## Crystals of four elements: band gap on the k-point mesh and formation energy

This table contains calculated values of the band gap on the k-point mesh and formation energy for 14 crystals of four elements. The calculations were made with PBE+U in VASP. Gaps under 0.1 eV are given as zero. The mean atomic mass is not a calculated result but follows from the formula.

| crystal | gap on the k-point mesh (eV) | mean atomic mass (u) | formation energy (eV/atom) |
|---|---|---|---|
| La3CrPbO8 (Cmcm) | 1.00 | 62 | -3.042 |
| SrCrSi3O9 (Cc) | 1.15 | 26 | -3.028 |
| ErYFe2O6 (Pmc2_1) | 2.91 | 46 | -2.900 |
| Sr3TiCr2O9 (P-3m1) | 0.56 | 37 | -2.889 |
| BaCrAlO4 (C2) | 0.96 | 40 | -2.868 |
| MgNi2B2O6 (Pnnm) | 4.21 | 24 | -2.333 |
| Mg2VAs2O9 (I4cm) | 3.00 | 28 | -2.312 |
| VTlPO4 (C2/c) | 2.22 | 50 | -2.295 |
| GdInSe2O (P4/nmm) | 0.70 | 89 | -2.058 |
| Mn4GaFeO7 (P6_3/mmc) | 0.00 | 35 | -1.892 |
| AlInNi2O5 (P6_3/mmc) | 0.00 | 38 | -1.767 |
| BaSr2Ni6O12 (P-6) | 0.00 | 41 | -1.526 |
| Sr9Gd2Mg2Si10 (C2/m) | 0.00 | 62 | -0.409 |
| GdZnCu4Au (Pnma) | 0.00 | 96 | -0.283 |

Crystals with a larger band gap on the k-point mesh tend to have a lower formation energy. An exception is MgNi2B2O6: its band gap on the k-point mesh is larger than that of La3CrPbO8 (4.21 eV against 1.00 eV), yet its formation energy is higher (-2.333 eV/atom against -3.042 eV/atom). In addition, VTlPO4 deviates from the tendency when compared with Sr3TiCr2O9. Its band gap on the k-point mesh is larger (2.22 eV compared with 0.56 eV), whereas its formation energy is higher than that of Sr3TiCr2O9 (-2.295 eV/atom compared with -2.889 eV/atom). A mean band gap on the k-point mesh of 2.40 eV is found for the 3 crystals that contain magnesium, compared with 0.86 eV for the rest.